Tantalum-doped crystals: distance to the site's neighbours and change in volume per atom

We look at the distance to the site's neighbours and change in volume per atom of 6 tantalum-doped crystals. The numbers are calculated, not measured. The method is HSE06, and the program is the unnamed code.

```
crystal  crystal structure                      defect  mean distance to neighbours (Å)  change in volume (%)
VB2                 P6/mmm  Ta-doped, cell of 24 atoms                            2.332                  2.82
Cu                     fcc  Ta-doped, cell of 27 atoms                            2.617                  2.41
VIr                 P4/mmm  Ta-doped, cell of 32 atoms                            2.753                  1.27
Nb3In                Pm-3n  Ta-doped, cell of 32 atoms                            3.069                  0.18
ZrTe               WC type  Ta-doped, cell of 36 atoms                            2.858                 -0.68
Bi                    R-3m  Ta-doped, cell of 32 atoms                            2.978                 -3.65
```

Ta-doped VB2 has the largest change in volume per atom here, 2.82 %. Ta-doped Bi has the smallest, -3.65 %. Crystals with a larger change in volume per atom mostly have a smaller distance to the site's neighbours. This is a tendency, not a strict rule. An exception appears with Ta-doped Nb3In and Ta-doped ZrTe. Of the two, Ta-doped Nb3In has the larger change in volume per atom: 0.18 % versus -0.68 %. Its distance to the site's neighbours, however, is larger: 3.069 Å versus 2.858 Å.